Calculated ionisation energy, electron affinity and minimum direct gap of films that contain sulfur

For 9 films that contain sulfur, the ionisation energy, electron affinity and minimum direct gap were calculated with TPSS using VASP 6.6.1, and the results are collected in the following table. Before these calculations, all structures were relaxed with r2SCAN.

| crystal | crystal structure | film | ionisation energy (eV) | electron affinity (eV) | minimum direct gap (eV) |
|---|---|---|---|---|---|
| Pb5Se2S3(010) | Immm | 6.1 Å | 4.406 | 2.8 | 1.612 |
| Mg2SeS(100) | Pmmn | 7.5 Å | 5.210 | 3.3 | 1.860 |
| Pb2SeS(100) | P4/nmm | 4.3 Å | 4.760 | 3.0 | 1.889 |
| CdPb2S3(100) | Immm | 8.0 Å | 4.619 | 3.1 | 1.904 |
| K2S(111) | antifluorite | 8.5 Å | 3.160 | 0.9 | 2.355 |
| Zn3SeS2(11-20) | P3m1 | 7.7 Å | 5.950 | 3.5 | 2.490 |
| ThSO(100) | P4/nmm | 5.9 Å | 5.311 | 2.7 | 2.562 |
| BeS(10-10) | wurtzite | 11.8 Å | 6.423 | 2.8 | 4.304 |
| CsCSN(100) | Pnma | 8.2 Å | 5.491 | 1.1 | 4.444 |

- Where the minimum direct gap is larger, the ionisation energy is mostly higher too.
- For K2S(111) and Mg2SeS(100) the tendency does not hold. With 2.355 eV, the minimum direct gap of K2S(111) is larger than the 1.860 eV of Mg2SeS(100), yet its ionisation energy, 3.160 eV, is lower than 5.210 eV.
- With 4.444 eV, CsCSN(100) shows the largest minimum direct gap of the set, whereas Pb5Se2S3(010), at 1.612 eV, shows the smallest minimum direct gap.